Calculated electron affinity, minimum direct gap and ionisation energy for films with (010) faces that contain tin

Each row gives one of 6 films with (010) faces that contain tin, with the electron affinity, minimum direct gap and ionisation energy calculated with HSE06@PBE in GPAW. All structures come from an earlier relaxation with LDA.

| crystal | crystal structure | film | electron affinity (eV) | minimum direct gap (eV) | ionisation energy (eV) |
|---|---|---|---|---|---|
| GeSnS2(010) | Cm | 5.8 Å | 3.779 | 0.802 | 4.305 |
| GeSnTe2(010) | Cm | 8.5 Å | 3.800 | 0.878 | 4.581 |
| HfSnS3(010) | Pnma | 5.5 Å | 3.734 | 2.462 | 6.192 |
| Si2Ge3Sn(010) | Imm2 | 12.0 Å, H-capped | 3.271 | 1.186 | 4.457 |
| SnSiO4(010) | Cmmm | 9.6 Å | 5.047 | 3.298 | 8.257 |
| SiGeSnN4(010) | P2_1/m | 7.8 Å | 5.174 | 1.257 | 6.431 |

The ionisation energy and the electron affinity mostly rise together across the table. Compared with GeSnS2(010), HfSnS3(010) has the higher ionisation energy (6.192 eV against 4.305 eV) and still the smaller electron affinity (3.734 eV against 3.779 eV).